## Films that contain indium and their surface energy and mean nearest-neighbour distance

The table lists the surface energy and mean nearest-neighbour distance of 12 films that contain indium. All values were calculated with PET-OMat-S+D3(BJ) in UPET 0.3.1.

```
crystal              crystal structure    film  surface energy (J/m²)  mean nearest-neighbour distance (Å)
AlGaInN3(11-20)                   P3m1   4.6 Å                  2.292                                2.062
Sc4InN5(110)                    I4/mmm   9.1 Å                  1.521                                2.198
GaInP2(100)                     Pmn2_1   6.0 Å                  0.918                                2.396
AlInAsP(010)                        Pm  10.2 Å                  0.833                                2.432
In2PN(100)                      Pmn2_1   3.8 Å                  0.806                                2.197
GaInAg2Se4(100)                    I-4  15.0 Å                  0.718                                2.479
AlGaIn3As3N2(010)                   Cm   7.8 Å                  0.692                                2.155
InAs(110)                  zinc blende   8.6 Å                  0.650                                2.643
Ga2In3Sb2As3(11-20)                R3m   8.8 Å                  0.580                                2.594
GaInSb2(11-20)                     R3m  11.4 Å                  0.560                                2.702
InSb(110)                  zinc blende  14.1 Å                  0.530                                2.834
AlInSe3(10-10)                     R32   7.8 Å                  0.320                                2.455
```

A larger mean nearest-neighbour distance usually means a lower surface energy in this table. The link is a tendency, not an exact one. One exception is GaInP2(100) against AlGaIn3As3N2(010). GaInP2(100) has the larger mean nearest-neighbour distance (2.396 Å against 2.155 Å). Yet its surface energy is higher: 0.918 J/m² against 0.692 J/m².

InAs(110) and AlInSe3(10-10) give another counterexample. Here InAs(110) has a larger mean nearest-neighbour distance than AlInSe3(10-10), at 2.643 Å versus 2.455 Å. But the surface energy of InAs(110) is higher, at 0.650 J/m² versus 0.320 J/m². The largest mean nearest-neighbour distance in the table is that of InSb(110). The smallest is that of AlGaInN3(11-20).